This entry collects calculated values of the minimum optical phonon frequency and elastic constant C12 for 9 crystals that contain niobium. All calculations were carried out in UPET 0.3.1 at the PET-MAD-S 1.6 level.

| crystal | structure | min. optical phonon at Γ (cm⁻¹) | C12 (GPa) |
|---|---|---|---|
| Ta2NbRu4W | P4mm | 26.63 | 118 |
| HfNb2WN4 | P-6m2 | 81.28 | 199 |
| ZrNb4C2N3 | R3m | 88.28 | 181 |
| HfTaNb2N4 | P-6m2 | 90.62 | 163 |
| HfTi4NbC6 | P3m1 | 99.53 | 124 |
| Ti3NbAl2N2 | P3m1 | 100.99 | 54 |
| Sc2Nb2Al3 | P6/mmm | 141.49 | 46 |
| NbAlRu2 | P4/mmm | 145.43 | 136 |
| Ta2NbN3 | P-62c | 150.23 | 208 |

Comparing the elastic constant C12 with the minimum optical phonon frequency across the table reveals no evident trend. For the subset of 3 crystals that contain aluminium, the average minimum optical phonon frequency amounts to 129.30 cm⁻¹, whereas the other crystals give an average of 89.43 cm⁻¹.